## Distance to the site's neighbours and change in volume per atom of aluminium-doped crystals that contain silver

This table holds 11 aluminium-doped crystals that contain silver. The distance to the site's neighbours and change in volume per atom shown for each were calculated with PBEsol in VASP.

```
crystal       crystal structure                      defect  mean distance to neighbours (Å)  change in volume (%)
In2Ag9Au                 P4/mmm  Al-doped, cell of 24 atoms                           2.8638                  -1.4
Ag3Hg                Cu3Au type  Al-doped, cell of 32 atoms                           2.8569                  -0.9
MgZnAg6                  P4/mmm  Al-doped, cell of 32 atoms                           2.8438                  -0.6
Zn3Ga2Ag3                  Amm2  Al-doped, cell of 32 atoms                           2.8226                   0.8
Zn8Ag5                    I-43m  Al-doped, cell of 26 atoms                           2.8134                   0.3
Li4ZnAg2Ge                  R3m  Al-doped, cell of 32 atoms                           2.6965                   0.3
In3Ag3Hg2Te8                P-4  Al-doped, cell of 32 atoms                           2.6622                  -0.2
GaAgTe2                   I-42d  Al-doped, cell of 32 atoms                           2.6344                   0.0
NiCuAgSn                  F-43m  Al-doped, cell of 32 atoms                           2.5720                  -1.4
Ga3AgAs2Se2               P-4m2  Al-doped, cell of 32 atoms                           2.4398                   0.0
Ag5Pb2O6                  P-31m  Al-doped, cell of 26 atoms                           1.9657                  -6.4
```

The change in volume per atom ranges from -6.4 % for Al-doped Ag5Pb2O6 up to 0.8 % for Al-doped Zn3Ga2Ag3. I find no clear connection between change in volume per atom and distance to the site's neighbours among these crystals.